Table of maximum zone-centre phonon frequency without LO shift and density for crystals of four elements

For 16 crystals of four elements, we calculated the maximum zone-centre phonon frequency without LO shift and density with MACE-MPA-0, using MACE, and collect the results in the following table. The column with the mean atomic mass contains no calculated values. These follow from the formula of each crystal.

```
crystal              mean atomic mass (u)  max. phonon at Γ, no LO shift (cm⁻¹)  density (g/cm³)
LuSc6AlN8 (Pmm2)                     36.5                                645.75              5.3
Li2NbOsN6 (R-3)                      38.1                                814.10              5.1
Ti2TaNbCo8 (R3m)                     70.1                                355.54              9.2
NbSnPb2Se6 (P4/mmm)                 110.0                                255.90              6.4
Ta2WCN2 (Amm2)                       97.6                                503.94             15.2
Al2Ga3InP6 (P3m1)                    47.0                                432.06              3.6
SnPbTeS (R3m)                       121.4                                158.23              6.6
TiNb2GeC4 (P3m1)                     44.3                                550.58              5.6
InCuH2O2 (P-4m2)                     35.4                               3399.20              5.1
ScVSi2Ge2 (Amm2)                     49.6                                362.23              5.3
MgHfAl2O6 (R32)                      35.3                                740.76              6.1
Cu2Au4Pd3Sb3 (P3m1)                 133.3                                241.23             10.5
CrMoSiGe (P2_1)                      62.2                                372.66              7.2
ScFeBi2O6 (Cm)                       61.5                                614.17              7.0
Ge4SnTe2Se3 (I4mm)                   90.1                                194.65              5.7
RuWMoO8 (Cm)                         46.3                                841.17              5.5
```

Of all entries, InCuH2O2 shows the highest maximum zone-centre phonon frequency without LO shift, at 3399.20 cm⁻¹, while SnPbTeS shows the lowest maximum zone-centre phonon frequency without LO shift, at 158.23 cm⁻¹. Looking down the table, one sees that the mean atomic mass mostly runs opposite to the maximum zone-centre phonon frequency without LO shift: crystals with a higher maximum zone-centre phonon frequency without LO shift usually have a lower mean atomic mass. The trend does not hold for Ta2WCN2 and ScVSi2Ge2. Although Ta2WCN2 has the higher maximum zone-centre phonon frequency without LO shift of the two (503.94 cm⁻¹ against 362.23 cm⁻¹), its mean atomic mass is higher than that of ScVSi2Ge2 (97.6 u against 49.6 u). It should be kept in mind that such calculations cannot tell whether every one of these crystals can actually be made. Some are known only on paper.